Here we collect 9 crystals that contain copper together with their formation energy, net spin moment per atom and density. Every value was calculated with PBEsol, using VASP 6.6.1.

| crystal | structure | formation energy (eV/atom) | net moment per atom (μB) | density (g/cm³) |
|---|---|---|---|---|
| Fe2Co3Cu3 | P4mm | 0.09 | 1.224 | 9.063 |
| Co5Ni2Cu | P3m1 | 0.02 | 1.161 | 9.410 |
| CoCu3Pt2 | P3m1 | -0.02 | 0.325 | 13.914 |
| CoCu2GeSe4 | I-42m | -0.17 | 0.299 | 5.784 |
| Cd5CuO6 | P31m | -0.89 | 0.084 | 6.496 |
| Al5Cu2IrRu | Pmm2 | -0.03 | 0.069 | 6.348 |
| GaCoCu2 | P4mm | -0.04 | 0.064 | 9.158 |
| Al8Co3NiCu3Pt | Pmm2 | -0.52 | 0.054 | 7.056 |
| CrCuSO | Pm | -0.83 | 0.000 | 5.407 |

Crystals with a larger net spin moment per atom mostly have a higher formation energy as well. One exception: CoCu2GeSe4 has a larger net spin moment per atom than Al5Cu2IrRu (0.299 μB against 0.069 μB), while its formation energy is lower (-0.17 eV/atom against -0.03 eV/atom). The formation energy is highest for Fe2Co3Cu3, at 0.09 eV/atom, and lowest for Cd5CuO6, at -0.89 eV/atom. Whether all of these crystals can be made is not something these calculations reveal. Some exist only on paper.